Point defects in crystals that contain phosphorus: maximum shift of a host atom, density of states near the Fermi level and outward shift of the neighbours

The table below holds calculated values of maximum shift of a host atom, density of states near the Fermi level and outward shift of the neighbours for 9 point defects in crystals that contain phosphorus. All of them come from PBE runs in VASP 6.6.1.

| crystal | crystal structure | defect | max. shift of a host atom (Å) | DOS within 0.4 eV of the Fermi level (states/eV per atom) | mean outward shift of neighbours (Å) |
|---|---|---|---|---|---|
| AlInSbP | R3m | Sb-on-P antisite, cell of 28 atoms | 0.32 | 0.4 | 0.31 |
| AlIn2P3 | P-3m1 | In vacancy, cell of 23 atoms | 0.09 | 0.5 | 0.06 |
| Nb2AsP | Cm | As-on-P antisite (site 1 of 3), cell of 36 atoms | 0.05 | 0.3 | 0.05 |
| WP2 | Cmc2_1 | P vacancy (5-fold site), cell of 35 atoms | 0.15 | 0.3 | 0.13 |
| Mo3PC2 | R32 | C vacancy, cell of 23 atoms | 0.10 | 0.5 | 0.07 |
| Ni2P | P-62m | P-on-Ni antisite (11-fold site), cell of 27 atoms | 0.32 | 0.6 | 0.04 |
| CaCo2P2 | I4/mmm | P vacancy, cell of 24 atoms | 0.13 | 0.7 | 0.12 |
| Ga2SbP | P3m1 | Ga-on-P antisite, cell of 36 atoms | 0.04 | 0.2 | -0.01 |
| AlGaSbP | R3m | Ga-on-Al antisite, cell of 28 atoms | 0.02 | 0.1 | 0.00 |

- The outward shift of the neighbours ranges from -0.01 Å for the Ga-on-P antisite in Ga2SbP to 0.31 Å for the Sb-on-P antisite in AlInSbP.
- Crystals with a larger outward shift of the neighbours mostly have a larger maximum shift of a host atom as well.
- The C vacancy in Mo3PC2 breaks the pattern relative to the P-on-Ni antisite in Ni2P. Its outward shift of the neighbours is larger (0.07 Å against 0.04 Å), and still its maximum shift of a host atom is smaller (0.10 Å against 0.32 Å).